Each row is one of 6 crystals of space group P-6m2 that contain boron. The columns give elastic constant C12, elastic constant C44 and Young's modulus. Every value was calculated with MACE-MPA-0, using MACE.

| crystal | C12 (GPa) | C44 (GPa) | Young's modulus (GPa) |
|---|---|---|---|
| TaVBe2B2 | 161.36 | 284.4 | 595.81 |
| ScTaBO | 157.89 | 126.1 | 303.05 |
| TaVB2 | 180.16 | 54.1 | 117.65 |
| LiCo6B4 | 162.96 | 121.1 | 260.22 |
| VReB4 | 166.11 | 154.1 | 395.48 |
| MnBC | 172.63 | 57.7 | 307.24 |

At the top of the Young's modulus range is TaVBe2B2, with 595.81 GPa. At the bottom is TaVB2, with 117.65 GPa. The Young's modulus and the elastic constant C44 tend to rise together. Crystals with a higher Young's modulus mostly have a higher elastic constant C44. Not every pair fits. For MnBC, the Young's modulus is 307.24 GPa, higher than the 303.05 GPa of ScTaBO. Its elastic constant C44 of 57.7 GPa is lower than the 126.1 GPa of ScTaBO.